## Films that contain tellurium: electron affinity, ionisation energy and minimum direct gap

For 15 films that contain tellurium, the table gives the electron affinity, ionisation energy and minimum direct gap as calculated with WC in GPAW. The calculations start from crystal structures that r2SCAN has already relaxed.

| crystal | crystal structure | film | electron affinity (eV) | ionisation energy (eV) | minimum direct gap (eV) |
|---|---|---|---|---|---|
| Cd3TeSeS(100) | Imm2 | 6.5 Å | 4.17 | 5.374 | 1.21 |
| GeSnTeSe(11-20) | R3m | 4.2 Å | 3.88 | 4.769 | 1.27 |
| ZnCdTeSe(11-20) | R3m | 6.4 Å | 3.95 | 5.461 | 1.51 |
| Zn4TeSe2S(100) | I-42m | 11.4 Å | 3.95 | 4.681 | 0.82 |
| TiRuTe(110) | half-Heusler | 8.6 Å | 3.83 | 4.092 | 0.26 |
| HgZnTe2(11-20) | R3m | 4.4 Å | 3.45 | 5.207 | 1.88 |
| CdSiTeC(11-20) | R3m | 7.8 Å | 4.39 | 5.101 | 0.72 |
| Ca2TeSe(11-20) | R3m | 4.7 Å | 2.71 | 5.329 | 2.69 |
| Ge2BiSbTe5(010) | Cm | 6.1 Å | 3.63 | 4.549 | 0.93 |
| MgZn2Te3(100) | Imm2 | 6.5 Å | 3.53 | 5.390 | 2.07 |
| MgHg2Te3(100) | I-4m2 | 6.9 Å | 4.00 | 5.070 | 1.07 |
| Cd2TeSe(100) | P4/nmm | 8.3 Å | 3.88 | 4.856 | 0.98 |
| AgInTe2(110) | I-42d | 4.5 Å | 3.84 | 5.495 | 1.66 |
| Sn3Te2Se(11-20) | P-3m1 | 8.7 Å | 3.80 | 4.488 | 0.75 |
| MgHgTeSe(11-20) | R3m | 8.9 Å | 4.04 | 5.513 | 1.47 |

We find the highest ionisation energy for MgHgTeSe(11-20), at 5.513 eV, and the lowest ionisation energy for TiRuTe(110), at 4.092 eV. Where the ionisation energy is higher, the minimum direct gap tends to be larger too.

The tendency fails for MgHgTeSe(11-20) against Ca2TeSe(11-20): the ionisation energy of MgHgTeSe(11-20) is higher (5.513 eV versus 5.329 eV), and still its minimum direct gap is smaller (1.47 eV versus 2.69 eV). The ionisation energy hardly separates Cd3TeSeS(100) (5.374 eV) from Ca2TeSe(11-20) (5.329 eV), but the minimum direct gap does, with 1.21 eV against 2.69 eV.